# Crystals that contain scandium and their formation energy and volume per atom

Below are 11 crystals that contain scandium. We calculated their formation energy and volume per atom with LDA, using CP2K. The mean atomic mass does not come from the calculations. You can get it from the formula alone.

| crystal | structure | formation energy (eV/atom) | mean atomic mass (u) | volume per atom (Å³) |
|---|---|---|---|---|
| ScGaO3 | R3c | -2.993 | 32.5 | 10.4 |
| ScAlCu2O4 | P-3m1 | -2.421 | 32.9 | 10.9 |
| LaScAl2O6 | P4/mmm | -3.443 | 33.4 | 9.8 |
| Sc2GaN3 | I4/mmm | -1.672 | 33.6 | 10.4 |
| CuScO2 | P-6m2 | -2.304 | 35.1 | 11.6 |
| ScGa2InN4 | P2/m | -0.728 | 44.4 | 10.5 |
| YScP2 | P4/mmm | -1.641 | 49.0 | 19.6 |
| YScIn2N4 | P2/m | -1.127 | 52.4 | 12.4 |
| Sc4As3P | Pm-3m | -1.526 | 54.4 | 18.8 |
| ScGaTe2H2 | Pmm2 | -0.458 | 62.0 | 17.4 |
| Sc4Te3Se3 | P2/m | -1.485 | 80.0 | 25.4 |

Compare the formation energy and mean atomic mass columns. Mostly, where the formation energy is higher, the mean atomic mass is higher too. Not all crystals follow it. ScGa2InN4 has a higher formation energy than Sc4As3P, -0.728 eV/atom versus -1.526 eV/atom. Its mean atomic mass, however, is lower: 44.4 u versus 54.4 u. The formation energy is highest for ScGaTe2H2 (-0.458 eV/atom) and lowest for LaScAl2O6 (-3.443 eV/atom).